**Computed electron affinity, band gap and ionisation energy for sheets that contain hafnium**

The electron affinity, band gap and ionisation energy in this table came from HSE03 calculations run in VASP 6.6.1, one for each of the 12 sheets that contain hafnium. The geometries came from an earlier relaxation with PBE.

| crystal | electron affinity (eV) | band gap (eV) | ionisation energy (eV) |
|---|---|---|---|
| HfO2 | 2.62 | 6.237 | 8.855 |
| HfSn2S6 | 5.53 | 1.635 | 7.168 |
| HfSnS4 | 6.16 | 0.983 | 7.146 |
| HfSn3SeS7 | 5.77 | 1.279 | 7.051 |
| HfS2 | 4.96 | 1.923 | 6.878 |
| ZrHfTiS6 | 5.24 | 1.456 | 6.694 |
| Hf2SeS3 | 4.99 | 1.510 | 6.495 |
| HfSeS | 5.02 | 1.226 | 6.247 |
| Hf2Se3S | 4.95 | 1.187 | 6.138 |
| HfSe2 | 4.85 | 1.142 | 5.993 |
| HfPtSe4 | 4.86 | 0.744 | 5.609 |
| Hf2TeSeS2 | 4.76 | 0.427 | 5.183 |

As a tendency rather than a strict rule, the crystals with the larger band gaps also had the higher ionisation energies. Take Hf2SeS3 and HfSnS4. Hf2SeS3 had a larger band gap (1.510 eV vs. 0.983 eV) but a lower ionisation energy (6.495 eV vs. 7.146 eV), which went against the trend. Of all the crystals, HfO2 had the largest band gap, 6.237 eV, and Hf2TeSeS2 had the smallest band gap, 0.427 eV.